Table of bulk modulus and effective electron mass for crystals of two elements

Data: bulk modulus and effective electron mass of 8 crystals of two elements, each value calculated in VASP with TPSS.

| crystal | structure | bulk modulus (GPa) | electron mass (mₑ) |
|---|---|---|---|
| GaAs | zinc blende | 63.9 | 0.026 |
| InP | zinc blende | 60.1 | 0.047 |
| AlP | zinc blende | 85.8 | 0.316 |
| AlSb | wurtzite | 51.7 | 0.157 |
| CdSe | zinc blende | 57.1 | 0.071 |
| AlN | zinc blende | 200.7 | 0.365 |
| AlAs | zinc blende | 70.6 | 0.312 |
| AlAs | wurtzite | 70.8 | 0.304 |

Highest value of effective electron mass: AlN, 0.365 mₑ. Lowest value: GaAs, 0.026 mₑ. In most cases, a crystal whose effective electron mass is larger also has a higher bulk modulus. An exception: AlSb, with a larger effective electron mass than GaAs (0.157 mₑ against 0.026 mₑ), has a bulk modulus of 51.7 GPa, which is lower than the 63.9 GPa of GaAs. The values AlN 0.365 mₑ, AlP 0.316 mₑ, AlAs (zinc blende) 0.312 mₑ show the effective electron mass falling at every step down the group. Averaged over the 5 crystals that contain aluminium, the effective electron mass is 0.291 mₑ. Averaged over the others, it is 0.048 mₑ.